The entropy at 298 K, estimated Vickers hardness, Poisson's ratio and c-axis lattice thermal conductivity at 300 K of crystals that contain indium

Here are 7 crystals that contain indium, each with its entropy at 298 K, estimated Vickers hardness, Poisson's ratio and c-axis lattice thermal conductivity at 300 K. None of these numbers is measured. They come from PET-OMAD-S calculations that I ran in UPET.

| crystal | structure | entropy at 298 K (J/(K·mol of atoms)) | estimated Vickers hardness (GPa) | Poisson's ratio | c-axis lattice thermal conductivity at 300 K (W/(m K)) |
|---|---|---|---|---|---|
| AlIn2Sb3 | P3m1 | 40.4 | 4 | 0.279 | 8.03 |
| In2BP3 | I-4m2 | 26.3 | 6 | 0.309 | 9.51 |
| In2SbP | P-4m2 | 38.7 | 4 | 0.303 | 9.64 |
| AlGa2InAs4 | P-4m2 | 34.1 | 5 | 0.281 | 10.28 |
| Al2InSbAs2 | I-4m2 | 33.7 | 4 | 0.282 | 13.67 |
| Ga2InP3 | I-4m2 | 29.2 | 6 | 0.284 | 31.44 |
| Al2InN3 | I-4m2 | 14.6 | 13 | 0.292 | 47.53 |

- If I sort the table by entropy at 298 K, AlIn2Sb3 comes out on top at 40.4 J/(K·mol of atoms) and Al2InN3 at the bottom at 14.6 J/(K·mol of atoms).
- As a rule of thumb, the entropy at 298 K and the estimated Vickers hardness pull in opposite directions here: where the entropy at 298 K is higher, the estimated Vickers hardness tends to be lower.
- AlGa2InAs4 and Al2InSbAs2 break the pattern. With 34.1 J/(K·mol of atoms), AlGa2InAs4 has the higher entropy at 298 K (against 33.7 J/(K·mol of atoms) for Al2InSbAs2), while its estimated Vickers hardness of 5 GPa is higher than the 4 GPa of Al2InSbAs2.